### Results for crystals that contain scandium: band gaps

Here are 10 crystals that contain scandium with their band gaps, calculated with r2SCAN using GPAW. The mean atomic mass in the table is not a calculated result. It follows directly from the formula.

| crystal | structure | mean atomic mass (u) | band gap (eV) |
|---|---|---|---|
| ScAuGe | P6_3mc | 104.9 | 0.000 |
| LaSc2BiO6 | P4/mmm | 53.4 | 2.197 |
| ScAuSi | half-Heusler | 90.0 | 0.476 |
| Sc4As3P | Pm-3m | 54.4 | 0.000 |
| YSc2AlO6 | P-6m2 | 30.2 | 3.985 |
| ScZn3B | Pm-3m | 50.4 | 0.000 |
| ScIr3 | Cu3Au type | 155.4 | 0.000 |
| ScBi | rock salt | 127.0 | 0.000 |
| Sc2GaInS6 | P-6m2 | 46.7 | 0.510 |
| Sc3AlN4 | P2/m | 27.2 | 0.661 |

On the whole, the mean atomic mass falls as the band gap rises in this table. ScAuSi and ScZn3B go the other way. The band gap is 0.476 eV for ScAuSi and 0.000 eV for ScZn3B, so larger for ScAuSi, but the mean atomic mass of ScAuSi is higher, 90.0 u against 50.4 u.